This table holds calculated mean nearest-neighbour distance and Debye temperature for 11 crystals of two elements. The calculations used PET-OMat-S and were run in UPET.

| crystal | mean nearest-neighbour distance (Å) | elastic Debye temperature (K) |
|---|---|---|
| HgPt (P4/mmm) | 2.909 | 174 |
| Al2Ru (Pnma) | 2.582 | 503 |
| AlN (rock salt) | 2.034 | 1098 |
| GaAs (wurtzite) | 2.489 | 314 |
| NbW (CsCl type) | 2.812 | 267 |
| FePb2 (rutile) | 2.607 | 201 |
| SiGe (P3m1) | 2.406 | 437 |
| Co3Cu (Cmmm) | 2.496 | 447 |
| Ge3C (P2/m) | 2.040 | 367 |
| Cr5Co (Cmmm) | 2.446 | 531 |
| MoSi (CsCl type) | 2.637 | 399 |

Of the crystals in the table, AlN has the highest Debye temperature, at 1098 K, and HgPt has the lowest Debye temperature, at 174 K. The mean nearest-neighbour distance and the Debye temperature tend to move in opposite directions in this set.

The tendency does not hold for Al2Ru and Ge3C. With 2.582 Å against 2.040 Å, Al2Ru has the larger mean nearest-neighbour distance, but its Debye temperature, 503 K, is higher than that of Ge3C, 367 K. MoSi and GaAs likewise do not follow the tendency. With 2.637 Å against 2.489 Å, MoSi has the larger mean nearest-neighbour distance, while its Debye temperature, 399 K, is higher than the 314 K of GaAs. The mean nearest-neighbour distance hardly differs between AlN (2.034 Å) and Ge3C (2.040 Å), while the Debye temperature does: 1098 K against 367 K.